This table covers 9 crystals of space group C2 that contain sulfur. Its columns give the Poisson's ratio, lattice parameter c and volume per atom, computed with SevenNet-0 using SevenNet. Calculations like these do not tell us whether all of these crystals can be made. Some of them exist only on paper.

| crystal | Poisson's ratio | c (Å) | volume per atom (Å³) |
|---|---|---|---|
| Fe2TeSO8F2 | 0.2330 | 7.628 | 13.538 |
| Al3GaCd2S8 | 0.2645 | 7.965 | 23.450 |
| AlGa3Cd2S8 | 0.2682 | 7.978 | 23.590 |
| Li2Ga2SeS3 | 0.2867 | 5.712 | 21.363 |
| Li2Ga2Se3S | 0.2931 | 5.819 | 23.257 |
| Li2Ga2TeS3 | 0.3157 | 5.885 | 22.641 |
| Rb4Ni3Pd3S8 | 0.3612 | 6.086 | 24.832 |
| In2Ag2Se3S | 0.3823 | 6.129 | 28.098 |
| In2Ag2SeS3 | 0.3870 | 6.027 | 26.234 |

Now compare the Poisson's ratio with the volume per atom. Crystals whose Poisson's ratio is higher mostly have a larger volume per atom too. This is a tendency, not a strict rule. Li2Ga2TeS3 and AlGa3Cd2S8 break the pattern. The Poisson's ratio of Li2Ga2TeS3 is higher: 0.3157 against 0.2682. But its volume per atom is smaller: 22.641 Å³ against 23.590 Å³. In the table, In2Ag2SeS3 has the highest Poisson's ratio. That value is 0.3870. At the other end sits Fe2TeSO8F2, with 0.2330. Now split the table. 5 crystals contain gallium. Their mean Poisson's ratio is 0.2856. The others average 0.3409.